# Crystals of space group Imm2 that contain sulfur: volume per atom and density

Using UPET at the PET-MAD-S 1.6 level, we obtained the volume per atom and density of 12 crystals of space group Imm2 that contain sulfur, as listed below. From the formula alone, the mean atomic mass is fixed, so it is not a computed result.

| crystal | volume per atom (Å³) | mean atomic mass (u) | density (g/cm³) |
|---|---|---|---|
| MgBe4Se4S | 18.2 | 40.83 | 3.720 |
| Ga2S3 | 21.9 | 47.13 | 3.576 |
| NaInCuS3 | 19.7 | 49.59 | 4.182 |
| Mg3TeSeS | 27.3 | 51.92 | 3.161 |
| Ga2SeS2 | 22.9 | 56.51 | 4.100 |
| Zn2CdS3 | 21.3 | 56.56 | 4.405 |
| Nb2CS | 13.5 | 57.47 | 7.053 |
| Zn2CdSeS2 | 22.4 | 64.38 | 4.773 |
| GeAs2Te2S2 | 25.3 | 77.40 | 5.088 |
| In2GeTe2S2 | 26.2 | 88.80 | 5.626 |
| Hg3Se2S | 28.5 | 131.96 | 7.680 |
| SnPb4Te3SeS | 32.0 | 144.13 | 7.479 |

Hg3Se2S shows the highest density in the set, 7.680 g/cm³, and Mg3TeSeS the lowest, 3.161 g/cm³. A higher density is, for most entries, accompanied by a higher mean atomic mass. One departure from this trend involves MgBe4Se4S and Mg3TeSeS: although the density of MgBe4Se4S is higher (3.720 g/cm³ versus 3.161 g/cm³), its mean atomic mass, 40.83 u, is lower than that of Mg3TeSeS, 51.92 u. Although its atoms are heavier, Mg3TeSeS is the less dense of the two because they take up more room: 27.3 Å³ per atom against 18.2 Å³ for MgBe4Se4S. Since density is mean atomic mass over volume per atom, the larger volume outweighs the higher mass.